### Calculated mean nearest-neighbour distance, formation energy and effective electron mass of crystals that contain germanium

Below are calculated values for 8 crystals that contain germanium. The table gives the mean nearest-neighbour distance, formation energy and effective electron mass, computed with PBEsol in the unnamed plane-wave code.

| crystal | mean nearest-neighbour distance (Å) | formation energy (eV/atom) | electron mass (mₑ) |
|---|---|---|---|
| Ge2Bi2Te5 (Cm) | 2.87 | −0.0991 | 0.16 |
| GeSnO4 (P2_1/m) | 1.93 | −1.6268 | 0.23 |
| CaGe2Sn3O6 (Cm) | 2.09 | −1.5091 | 0.42 |
| In2Ge3O6 (I4/mmm) | 2.01 | −0.9209 | 0.52 |
| ZrHfGe2O8 (C222) | 1.93 | −2.5204 | 0.55 |
| Si3GeO8 (C2) | 1.63 | −2.5461 | 0.60 |
| Ge3Se5O (P1) | 2.19 | −0.3598 | 0.62 |
| HfSi2GeO8 (P2_1) | 1.68 | −2.6212 | 0.66 |

The formation energy is highest for Ge2Bi2Te5 (−0.0991 eV/atom) and lowest for HfSi2GeO8 (−2.6212 eV/atom). The mean nearest-neighbour distance and the formation energy tend to rise together. A larger mean nearest-neighbour distance usually comes with a higher formation energy. An exception to the trend: CaGe2Sn3O6 has a larger mean nearest-neighbour distance than In2Ge3O6 (2.09 Å against 2.01 Å), but a lower formation energy (−1.5091 eV/atom against −0.9209 eV/atom).